### Effective hole mass, mean nearest-neighbour distance and minimum optical phonon frequency across a set of crystals of space group P4/mmm

Below, 11 crystals of space group P4/mmm are compared by their effective hole mass, mean nearest-neighbour distance and minimum optical phonon frequency, each calculated with r2SCAN as implemented in the unnamed plane-wave code.

```
crystal     hole mass (mₑ)  mean nearest-neighbour distance (Å)  min. optical phonon at Γ (cm⁻¹)
Ba2HfTiO6             1.33                               2.1768                             -291
YScAl2N4              0.34                               2.1358                             -288
ZrTiPb2O6             0.47                               2.1564                             -226
LaYSc2O6              0.73                               2.1652                             -206
Sr6CSN2               0.25                               2.6903                             -161
Mg5ZnSe6              0.51                               2.6994                              -53
LaBi2ClO4             1.04                               2.4256                               52
InSb2BrO4             0.77                               2.3246                               56
Ba3Hf2SnO9            1.35                               2.2460                               74
Ba3ZrSn2O9            1.82                               2.2396                               80
Ba2TaGaO6             1.48                               2.1413                               87
```

At one end of the range sits Ba2TaGaO6, with a minimum optical phonon frequency of 87 cm⁻¹. At the other end is Ba2HfTiO6, with -291 cm⁻¹. There is a general trend for the effective hole mass to be larger where the minimum optical phonon frequency is higher. Still, there are departures from the trend, such as Sr6CSN2 and Ba2HfTiO6. Here Sr6CSN2 has the higher minimum optical phonon frequency, at -161 cm⁻¹ against -291 cm⁻¹, while its effective hole mass is smaller, at 0.25 mₑ against 1.33 mₑ. Compare Ba2HfTiO6 (minimum optical phonon frequency -291 cm⁻¹, effective hole mass 1.33 mₑ) with YScAl2N4 (minimum optical phonon frequency -288 cm⁻¹, effective hole mass 0.34 mₑ): nearly equal in minimum optical phonon frequency, yet clearly apart in effective hole mass. A word on reading the phonon table: a negative entry is how an imaginary frequency is reported, and it tells us the structure is not stable as given.